## Calculated values of mean nearest-neighbour distance and transverse speed of sound for crystals of space group Amm2 that contain germanium

For 17 crystals of space group Amm2 that contain germanium, the table gives the mean nearest-neighbour distance and transverse speed of sound as we calculate them with PET-OMat-S, using UPET. Whether all of these crystals can be made lies outside what such calculations show, and some are known only on paper.

| crystal | mean nearest-neighbour distance (Å) | transverse speed of sound (km/s) |
|---|---|---|
| Si5GeSn2 | 2.44 | 3.3 |
| ZrTa5NiGe2 | 2.64 | 2.5 |
| W3MoSi7Ge | 2.61 | 4.1 |
| ZrTi9Ge6 | 2.61 | 3.6 |
| Si5Ge2Sn | 2.42 | 3.5 |
| La2Zn6Ge2Sn | 2.70 | 2.3 |
| Ca2GeSn | 2.97 | 2.4 |
| Pd5PtSi2Ge | 2.48 | 2.1 |
| ZnCdCu4Ge2Se8 | 2.45 | 2.1 |
| Ca2CuGe | 2.72 | 2.3 |
| TaWSi2Ge2 | 2.69 | 3.5 |
| Ge3Pb4C | 2.57 | 1.5 |
| TaWSi3Ge | 2.67 | 3.7 |
| CoPd5Si2Ge | 2.40 | 2.2 |
| ZrWSi2Ge2 | 2.74 | 3.4 |
| WMoSi3Ge | 2.62 | 4.1 |
| Si5Ge3 | 2.39 | 4.0 |

The transverse speed of sound does not follow the mean nearest-neighbour distance in any clear way in this set. We find nearly the same mean nearest-neighbour distance for Si5Ge2Sn and CoPd5Si2Ge, 2.42 Å and 2.40 Å, while their values of transverse speed of sound, 3.5 km/s and 2.2 km/s, differ clearly.